The table lists the maximum zone-centre phonon frequency without LO shift, linear thermal expansion coefficient at 300 K, Grüneisen parameter and entropy at 298 K of 8 crystals of space group P3m1, which we calculate with PBEsol in VASP.

```json
[
  {"crystal": "Cd2TeS", "max. phonon at Γ, no LO shift (cm⁻¹)": 258, "linear thermal expansion at 300 K (×10⁻⁶/K)": 4, "Grüneisen parameter at 300 K": 0.5, "entropy at 298 K (J/(K·mol of atoms))": 42.66},
  {"crystal": "CdHgS2", "max. phonon at Γ, no LO shift (cm⁻¹)": 291, "linear thermal expansion at 300 K (×10⁻⁶/K)": 3, "Grüneisen parameter at 300 K": 0.4, "entropy at 298 K (J/(K·mol of atoms))": 40.07},
  {"crystal": "AlIn2Sb3", "max. phonon at Γ, no LO shift (cm⁻¹)": 307, "linear thermal expansion at 300 K (×10⁻⁶/K)": 4, "Grüneisen parameter at 300 K": 0.5, "entropy at 298 K (J/(K·mol of atoms))": 40.85},
  {"crystal": "Ga2BSb3", "max. phonon at Γ, no LO shift (cm⁻¹)": 543, "linear thermal expansion at 300 K (×10⁻⁶/K)": 7, "Grüneisen parameter at 300 K": 0.8, "entropy at 298 K (J/(K·mol of atoms))": 33.38},
  {"crystal": "InBP2", "max. phonon at Γ, no LO shift (cm⁻¹)": 699, "linear thermal expansion at 300 K (×10⁻⁶/K)": 4, "Grüneisen parameter at 300 K": 0.5, "entropy at 298 K (J/(K·mol of atoms))": 23.56},
  {"crystal": "MoSi3C4", "max. phonon at Γ, no LO shift (cm⁻¹)": 819, "linear thermal expansion at 300 K (×10⁻⁶/K)": 2, "Grüneisen parameter at 300 K": 0.6, "entropy at 298 K (J/(K·mol of atoms))": 12.98},
  {"crystal": "InBPN", "max. phonon at Γ, no LO shift (cm⁻¹)": 928, "linear thermal expansion at 300 K (×10⁻⁶/K)": 4, "Grüneisen parameter at 300 K": 0.8, "entropy at 298 K (J/(K·mol of atoms))": 17.21},
  {"crystal": "BaAlSiH", "max. phonon at Γ, no LO shift (cm⁻¹)": 1221, "linear thermal expansion at 300 K (×10⁻⁶/K)": 11, "Grüneisen parameter at 300 K": 1.1, "entropy at 298 K (J/(K·mol of atoms))": 23.95}
]
```

A higher maximum zone-centre phonon frequency without LO shift tends to go with a lower entropy at 298 K in this set. BaAlSiH and MoSi3C4 run against this tendency: BaAlSiH has the higher maximum zone-centre phonon frequency without LO shift of the two (1221 cm⁻¹ against 819 cm⁻¹), yet its entropy at 298 K, 23.95 J/(K·mol of atoms), is higher than that of MoSi3C4, 12.98 J/(K·mol of atoms). The maximum zone-centre phonon frequency without LO shift reaches its maximum for BaAlSiH (1221 cm⁻¹) and its minimum for Cd2TeS (258 cm⁻¹).